**Computed values of Young's modulus, formation energy, Debye temperature and lattice parameter a for crystals of space group P3m1**

For 9 crystals of space group P3m1, the Young's modulus, formation energy, Debye temperature and lattice parameter a were computed at the PBEsol level with the unnamed code. The results are collected in the table.

```
crystal   Young's modulus (GPa)  formation energy (eV/atom)  elastic Debye temperature (K)  a (Å)
ZrMo3CN3                    547                     -0.6973                            767  2.902
NbMo3CN3                    615                     -0.6808                            810  2.872
TaNb3CN3                    155                     -0.6354                            373  3.177
GaIn5P6                      87                     -0.2154                            307  4.095
AlInSbAs                     68                     -0.1724                            252  4.318
Si4GeC5                     417                     -0.1344                           1016  3.108
GaIn5Sb6                     53                     -0.0546                            196  4.552
MoSi3C4                     353                      0.0112                            852  3.086
Si2Ge3C                     143                      0.3950                            456  3.705
```

Where the Young's modulus is higher, the Debye temperature is, as a rule, higher too. Against this trend, the Debye temperature of ZrMo3CN3 (767 K) is lower than that of MoSi3C4 (852 K), even though the Young's modulus of ZrMo3CN3 (547 GPa) is higher than that of MoSi3C4 (353 GPa). The 3 crystals that contain indium have a mean Debye temperature of 252 K, the others one of 712 K.